### Computed mean nearest-neighbour distance, ionisation energy, minimum direct gap and surface energy of selected films that contain arsenic

The following values of the mean nearest-neighbour distance, ionisation energy, minimum direct gap and surface energy refer to 16 films that contain arsenic and were obtained from PBE calculations performed with CP2K 2026.2.

| crystal | crystal structure | film | mean nearest-neighbour distance (Å) | ionisation energy (eV) | minimum direct gap (eV) | surface energy (J/m²) |
|---|---|---|---|---|---|---|
| Ga2SbAs(11-20) | R3m | 8.3 Å | 2.538 | 4.62 | 0.85 | 0.44 |
| AlGaAsN(11-20) | P3m1 | 5.3 Å | 2.039 | 5.02 | 1.16 | 0.30 |
| AlAs(110) | zinc blende | 12.2 Å | 2.465 | 5.38 | 1.65 | 0.72 |
| Al2GaAs2P(11-20) | P3m1 | 7.9 Å | 2.413 | 5.26 | 1.49 | 0.71 |
| GaIn2As2P(11-20) | P3m1 | 4.2 Å | 2.487 | 5.35 | 1.78 | 0.39 |
| Cd2AsCl(11-20) | P3m1 | 4.5 Å | 2.569 | 5.50 | 2.05 | 0.08 |
| Co2SbAsS2(001) | P2_1 | 17.2 Å | 2.310 | 4.85 | 0.42 | 0.81 |
| CaCd2As2(11-20) | P-3m1 | 6.7 Å | 2.779 | 4.41 | 0.19 | 0.64 |
| Cd2As2O7(110) | C2/m | 11.1 Å | 1.824 | 7.28 | 1.93 | 0.35 |
| GaInSbAs(100) | Pmm2 | 10.9 Å | 2.624 | 4.45 | 0.41 | 0.34 |
| Al2AsP(11-20) | R3m | 7.9 Å | 2.381 | 5.60 | 1.59 | 0.78 |
| GaInAs2(11-20) | R3m | 4.2 Å | 2.496 | 5.07 | 1.72 | 0.37 |
| ZnSnAsP(010) | Cc | 8.2 Å | 2.452 | 5.01 | 0.98 | 0.58 |
| BAs(110) | zinc blende | 8.5 Å | 2.051 | 5.24 | 1.39 | 1.45 |
| GaInAsP(11-20) | R3m | 8.3 Å | 2.467 | 5.04 | 1.17 | 0.44 |
| InAs(110) | zinc blende | 6.6 Å | 2.677 | 4.89 | 0.83 | 0.48 |

Taken as a whole, the data suggest that a larger minimum direct gap is usually accompanied by a higher ionisation energy. One departure from this pattern concerns GaIn2As2P(11-20) and Al2AsP(11-20). The minimum direct gap of GaIn2As2P(11-20) is larger (1.78 eV against 1.59 eV), while its ionisation energy is lower (5.35 eV against 5.60 eV). Among the crystals listed, Cd2As2O7(110) has the highest ionisation energy, at 7.28 eV, and CaCd2As2(11-20) the lowest, at 4.41 eV. A mean ionisation energy of 4.64 eV is found for the 3 entries that contain antimony, compared with 5.31 eV for the rest of the table.